### Table of mean nearest-neighbour distance and surface energy for films with (0001) faces

This table collects the mean nearest-neighbour distance and surface energy of 10 films with (0001) faces. The values come from CHGNet 0.3.0 calculations carried out in the chgnet package.

```
crystal,crystal structure,film,mean nearest-neighbour distance (Å),surface energy (J/m²)
Ir(0001),hcp,6.7 Å,2.677,1.74
Fe3Co2(0001),R-3m,8.2 Å,2.374,1.58
Cu(0001),P6_3/mmc,14.5 Å,2.538,0.85
Ti2O3(0001),R-3c,4.6 Å,1.878,0.81
Ti(0001),hcp,11.5 Å,2.782,0.62
La(0001),P6_3/mmc,9.1 Å,3.701,0.45
Zn(0001),hcp,10.2 Å,2.664,0.25
Tl(0001),hcp,11.1 Å,3.448,0.18
Sb(0001),R-3m,11.0 Å,2.902,0.17
Cs(0001),hcp,17.6 Å,5.506,0.01
```

The surface energy ranges from 0.01 J/m² for Cs(0001) to 1.74 J/m² for Ir(0001). A higher surface energy generally goes with a smaller mean nearest-neighbour distance. Compare Ir(0001) and Ti2O3(0001). The surface energy is higher for Ir(0001) (1.74 J/m²) than for Ti2O3(0001) (0.81 J/m²), while the mean nearest-neighbour distance is larger for Ir(0001) (2.677 Å) than for Ti2O3(0001) (1.878 Å).